Reading a table of formation energy and density of states near the Fermi level for crystals of two elements

Each row of the table is one of 15 crystals of two elements, and the columns give the formation energy and density of states near the Fermi level. These values were obtained by calculation with PBEsol in VASP.

```
crystal              formation energy (eV/atom)  DOS within 0.2 eV of the Fermi level (states/eV per atom)
NiGe (NiAs type)                         -0.336                                                      0.479
Mn6O (P-31m)                             -0.251                                                      1.142
RhW (P4/mmm)                             -0.182                                                      0.470
PtMo3 (Pm-3n)                            -0.135                                                      1.011
TaZn2 (cubic Laves)                      -0.114                                                      0.382
Al7Ni (P-6m2)                            -0.090                                                      0.393
WMo6 (C2/m)                              -0.006                                                      0.578
MgAl4 (C2/m)                              0.015                                                      0.388
Zn2Al3 (Immm)                             0.028                                                      0.353
Cu3Si (P-6m2)                             0.035                                                      0.324
Ga4In (P4/nbm)                            0.061                                                      0.391
In3Cu (R-3m)                              0.087                                                      0.370
Ge9Pb (R3m)                               0.093                                                      0.090
Ni2W3 (Immm)                              0.139                                                      0.704
Co3Rh2 (Fmmm)                             0.260                                                      1.635
```

Scanning the density of states near the Fermi level column, you will find the largest value for Co3Rh2, at 1.635 states/eV per atom, and the smallest for Ge9Pb, at 0.090 states/eV per atom. Plotting formation energy against density of states near the Fermi level for these crystals would give no clear trend.